Using VASP 6.6.1 and the PBEsol method, we computed the bulk modulus and volume per atom for 14 crystals of space group Amm2, and the table gathers them in one place. One column is different in kind: the mean atomic mass is simply worked out from the formula of each crystal.

<table>
<tr><th>crystal</th><th>bulk modulus (GPa)</th><th>volume per atom (Å³)</th><th>mean atomic mass (u)</th></tr>
<tr><td>TiSi3C4</td><td>202.8</td><td>10.978</td><td>23</td></tr>
<tr><td>Si3SnC4</td><td>193.7</td><td>11.645</td><td>31</td></tr>
<tr><td>RuWO5</td><td>218.5</td><td>12.803</td><td>52</td></tr>
<tr><td>Ba2TiSnO6</td><td>133.9</td><td>13.570</td><td>54</td></tr>
<tr><td>Al3BP3N</td><td>119.4</td><td>15.407</td><td>25</td></tr>
<tr><td>RbKCu2O4</td><td>38.1</td><td>18.399</td><td>39</td></tr>
<tr><td>Zn4TeSeS2</td><td>65.9</td><td>22.083</td><td>67</td></tr>
<tr><td>HfGeO4</td><td>19.4</td><td>23.505</td><td>53</td></tr>
<tr><td>La2SiGe</td><td>69.9</td><td>25.344</td><td>95</td></tr>
<tr><td>Cd4SeS3</td><td>59.0</td><td>25.638</td><td>78</td></tr>
<tr><td>Ca2ZnAg</td><td>37.5</td><td>25.747</td><td>63</td></tr>
<tr><td>Al3GaSb3P</td><td>57.3</td><td>26.857</td><td>68</td></tr>
<tr><td>Al2In2SbAs3</td><td>58.5</td><td>26.948</td><td>79</td></tr>
<tr><td>AlGaIn2Sb4</td><td>46.3</td><td>31.734</td><td>102</td></tr>
</table>

The largest volume per atom belongs to AlGaIn2Sb4 (31.734 Å³), while TiSi3C4 has the smallest (10.978 Å³). Crystals with a higher mean atomic mass tend to have a larger volume per atom as well. One exception is La2SiGe. Its mean atomic mass of 95 u is higher than the 68 u of Al3GaSb3P, but its volume per atom, at 25.344 Å³, is smaller than that of Al3GaSb3P, at 26.857 Å³. Another case of this kind involves RuWO5 and Al3BP3N. With a higher mean atomic mass of 52 u against 25 u for Al3BP3N, RuWO5 might be expected to follow the tendency, yet its volume per atom of 12.803 Å³ is smaller than the 15.407 Å³ found for Al3BP3N.